Table of mean nearest-neighbour distance and Fermi velocity for crystals that contain silver

Here we look at 16 crystals that contain silver. The table shows their mean nearest-neighbour distance and Fermi velocity. We calculated these values with LDA, using SIESTA. The mean atomic mass was not computed by the program. It is simply worked out from the formula.

| crystal | structure | mean nearest-neighbour distance (Å) | mean Fermi velocity (×10⁵ m/s) | mean atomic mass (u) |
|---|---|---|---|---|
| GaAgTeSe | R3m | 2.5461 | 4.704 | 96.0 |
| NbAgRu2 | Heusler | 2.6856 | 3.417 | 100.7 |
| LiAg | I4_1/amd | 2.6918 | 9.164 | 57.4 |
| AgAu2Sn | P-6m2 | 2.7385 | 8.175 | 155.1 |
| CuAgPdSn | F-43m | 2.7185 | 10.684 | 99.1 |
| AgAu | P4/mmm | 2.8348 | 12.207 | 152.4 |
| ScGaAg2 | Heusler | 2.7802 | 6.522 | 82.6 |
| Cu2AgSn | Heusler | 2.6840 | 12.671 | 88.4 |
| ZrAg | R-3m | 2.9317 | 3.875 | 99.5 |
| AlCuAgPt | Pmmm | 2.6164 | 7.277 | 98.4 |
| MgCdAg2 | Heusler | 2.8182 | 14.118 | 88.1 |
| AlAg | NiAs type | 2.7479 | 9.114 | 67.4 |
| AgPt | Pmmn | 2.7185 | 8.059 | 151.5 |
| ZrAg | CsCl type | 2.9106 | 3.037 | 99.5 |
| AgPt | WC type | 2.7403 | 8.866 | 151.5 |
| InAg3 | Cu3Au type | 2.9061 | 12.769 | 109.6 |

The Fermi velocity is highest for MgCdAg2. Its value is 14.118 ×10⁵ m/s. The Fermi velocity is lowest for ZrAg (CsCl type). Its value is 3.037 ×10⁵ m/s. Does the Fermi velocity depend on the mean atomic mass here? The table gives no clear sign of it.